# Calculated Fermi velocity and maximum atomic spin moment of crystals that contain chromium

The following 8 crystals that contain chromium are shown with Fermi velocity and maximum atomic spin moment. The calculations used LDA and were run in VASP 6.6.1. The structures were relaxed with PBE before these calculations. The mean atomic mass is not a calculated result. It follows from the formula.

| crystal | structure | mean Fermi velocity (×10⁵ m/s) | max. spin moment of an atom (μB) | mean atomic mass (u) |
|---|---|---|---|---|
| TiCrN2 | P4/mmm | 3.97 | 2.23 | 32 |
| VCrN2 | P4/mmm | 3.20 | 1.99 | 33 |
| TiCrC | P3m1 | 1.53 | 0.18 | 37 |
| CrSi | P6_3/mmc | 1.87 | 1.67 | 40 |
| HfCrN2 | P4/mmm | 5.55 | 2.61 | 65 |
| HfCrN2 | P-3m1 | 2.91 | 2.16 | 65 |
| CrAgSe2 | R-3m | 2.80 | 2.96 | 79 |
| MnCrTe2 | R3m | 2.38 | 4.15 | 91 |

The mean atomic mass and the maximum atomic spin moment tend to go together. A higher mean atomic mass usually comes with a larger maximum atomic spin moment. Compare CrSi and TiCrN2. The mean atomic mass is higher for CrSi (40 u) than for TiCrN2 (32 u). The maximum atomic spin moment is smaller for CrSi (1.67 μB) than for TiCrN2 (2.23 μB). The maximum atomic spin moment is largest for MnCrTe2 (4.15 μB) and smallest for TiCrC (0.18 μB).